**Point defects in crystals that contain oxygen and their maximum gap near the Fermi level, maximum atomic spin moment, change in volume per atom and distance to the site's neighbours**

For each of 6 point defects in crystals that contain oxygen, the maximum gap near the Fermi level, maximum atomic spin moment, change in volume per atom and distance to the site's neighbours were calculated using PBEsol as implemented in GPAW, and the results are collected in the following table.

\begin{tabular}{lrrrrrr}
\hline
crystal & crystal structure & defect & max. gap near the Fermi level (eV) & max. spin moment of an atom (μB) & change in volume (\%) & mean distance to neighbours (Å) \\
\hline
Sc2Ti2O7 & C2/m & 25\% Mg & 3.55 & 0.1 & -0.294 & 2.139 \\
SiO2 & P3\_221 & 16.7\% B & 5.43 & 0.2 & -6.359 & 1.461 \\
GeO2 & P3\_221 & 16.7\% Al & 3.08 & 0.2 & 1.536 & 1.765 \\
B6O & R-3m & 12.5\% N & 1.08 & 0.2 & 0.207 & 1.470 \\
ZrHfO4 & P2\_1/m & In-doped, cell of 24 atoms & 3.99 & 0.3 & 1.246 & 2.217 \\
HfTiO4 & P2\_12\_12 & 12.5\% F & 2.96 & 0.4 & 2.669 & 2.190 \\
\hline
\end{tabular}

As a rule, though not in every case, the maximum atomic spin moment is larger for crystals whose change in volume per atom is larger. Sc2Ti2O7 with 25% Mg and SiO2 with 16.7% B depart from this trend: Sc2Ti2O7 with 25% Mg has the larger change in volume per atom (-0.294 % against -6.359 %), yet its maximum atomic spin moment is smaller (0.1 μB against 0.2 μB). The maximum atomic spin moment ranges from 0.1 μB for Sc2Ti2O7 with 25% Mg to 0.4 μB for HfTiO4 with 12.5% F.